Bulk modulus, density and elastic constant C11 of crystals of two elements

For 13 crystals of two elements, the bulk modulus, density and elastic constant C11 were calculated with PET-OMat-S. The calculations were done in UPET. The table shows the results.

```
crystal   structure  bulk modulus (GPa)  density (g/cm³)  C11 (GPa)
RuO2           Pa-3              267.24            7.615     449.57
Ru2W          P-3m1              275.12           14.332     421.20
WSi2         P6_422              214.38            9.753     395.90
Cu2Ir     CdI2 type              202.47           13.608     371.06
HfO2       P4_2/nmc              177.08           10.358     366.80
CoPt7         Fm-3m              221.89           19.496     276.86
TiMo3        P4/mmm              209.72            8.866     272.80
Pd4C          Pm-3m              174.48           10.371     267.68
Fe3Si         Fm-3m              191.14            7.482     264.39
HfCu      CsCl type              123.89           11.887     143.14
YAu3     Cu3Au type              111.35           13.626     135.28
AlTe      rock salt               52.51            5.106      93.73
TlBr      rock salt               15.62            6.080      34.28
```

Of all crystals in the table, Ru2W has the highest bulk modulus, at 275.12 GPa. TlBr has the lowest bulk modulus, at 15.62 GPa. The elastic constant C11 and the bulk modulus seem to rise together. There may be exceptions to this. The trend does not hold for Cu2Ir and CoPt7. Cu2Ir has an elastic constant C11 of 371.06 GPa, while CoPt7 has 276.86 GPa. However, Cu2Ir has a bulk modulus of 202.47 GPa, which is lower than the 221.89 GPa of CoPt7.